# Calculated ionisation energy and effective hole mass of single layers

Data: ionisation energy and effective hole mass of 19 single layers, each value calculated in GPAW with r2SCAN+D3(BJ).

```
crystal,ionisation energy (eV),hole mass (mₑ)
GaS,6.48,3.322
Ga2SeS,6.23,3.102
GeAsSe,5.93,1.928
SbPO4,6.98,1.338
PbI2,6.63,1.199
ScHO2,5.48,0.764
SiS2,5.86,0.627
MoSe2,5.56,0.608
CuI,4.89,0.579
MgZnI4,6.57,0.523
WTeSe,5.00,0.500
WMoSe2S2,5.70,0.499
Sn2SeS3,6.56,0.473
GeSn3S8,6.94,0.430
Sn3Se4S2,6.43,0.404
SnSe2,6.33,0.369
In2TeSe,5.90,0.239
Hf2TiS6,6.51,0.237
HgPbTe2,5.45,0.121
```

The ionisation energy does not follow the effective hole mass in any evident way in this table. In the table, SbPO4 has the highest ionisation energy, at 6.98 eV, and CuI has the lowest ionisation energy, at 4.89 eV.